**Worked example: electronic permittivity and maximum zone-centre phonon frequency without LO shift of crystals that contain tin**

The following table contains calculated values of electronic permittivity and maximum zone-centre phonon frequency without LO shift for 10 crystals that contain tin. The calculations were carried out in the unnamed code with PBEsol.

| crystal | electronic relative permittivity | max. phonon at Γ, no LO shift (cm⁻¹) |
|---|---|---|
| ZrSnO3 (R3m) | 5.96 | 580.9 |
| HfSn3O8 (P-42m) | 5.33 | 705.5 |
| Ca2TiSnO6 (Fm-3m) | 4.94 | 871.1 |
| ZnSnO3 (R-3) | 4.85 | 606.6 |
| Ba2ZrSnO6 (P4/mmm) | 4.80 | 711.7 |
| KLaSn2O6 (P4/mmm) | 4.67 | 732.2 |
| Ba2SnO4 (I4/mmm) | 4.40 | 600.7 |
| SnSiO4 (Cmmm) | 4.13 | 826.2 |
| Mg4SiSnO8 (F-43m) | 3.45 | 777.4 |
| Rb2SnCl6 (Fm-3m) | 2.96 | 300.1 |

Of all crystals in the table, ZrSnO3 has the highest electronic permittivity, 5.96, while Rb2SnCl6 has the lowest electronic permittivity, 2.96. A clear link between maximum zone-centre phonon frequency without LO shift and electronic permittivity is not apparent in this set of crystals.